### Antimony-doped crystals: maximum gap near the Fermi level, distance to the site's neighbours and change in volume per atom

For 10 antimony-doped crystals, the maximum gap near the Fermi level, distance to the site's neighbours and change in volume per atom were calculated with HISS using the unnamed code, and the results are collected in the table below.

\begin{tabular}{lrrrrr}
\hline
crystal & crystal structure & defect & max. gap near the Fermi level (eV) & mean distance to neighbours (Å) & change in volume (\%) \\
\hline
Y2Si2O7 & P2\_1/m & Sb-doped, cell of 44 atoms & 2.9 & 1.93 & 1.57 \\
La2MgGeO6 & R-3 & Sb-doped, cell of 70 atoms & 4.9 & 2.06 & 2.23 \\
Bi2SeO2 & I4/mmm & Sb-doped, cell of 45 atoms & 1.8 & 2.08 & 0.95 \\
AlN & wurtzite & Sb-doped, cell of 72 atoms & 3.7 & 2.21 & 1.64 \\
GaN & wurtzite & Sb-doped, cell of 36 atoms & 2.8 & 2.24 & 2.94 \\
InGaZnO4 & R3m & Sb-doped, cell of 28 atoms & 2.2 & 2.27 & 1.98 \\
Cu3PSe4 & I-42m & Sb-doped, cell of 40 atoms & 1.6 & 2.50 & 1.99 \\
Ca3Zn2Cu2P4 & P-3m1 & Sb-doped, cell of 33 atoms & 0.8 & 2.52 & 2.73 \\
CuInS2 & I-42d & Sb-doped, cell of 32 atoms & 1.3 & 2.62 & 1.36 \\
SrAgBiSe3 & P2\_1/m & Sb-doped, cell of 24 atoms & 1.7 & 2.93 & 0.17 \\
\hline
\end{tabular}

On the whole, the distance to the site's neighbours is smaller where the maximum gap near the Fermi level is larger. Compared with Sb-doped Bi2SeO2, Sb-doped GaN has the larger maximum gap near the Fermi level (2.8 eV against 1.8 eV) and nevertheless the larger distance to the site's neighbours (2.24 Å against 2.08 Å), contrary to the tendency. Separating the 3 crystals that contain copper from the remainder gives mean values of the maximum gap near the Fermi level of 1.2 eV and 2.9 eV, respectively. Of the crystals in the table, Sb-doped La2MgGeO6 has the largest maximum gap near the Fermi level (4.9 eV) and Sb-doped Ca3Zn2Cu2P4 the smallest (0.8 eV).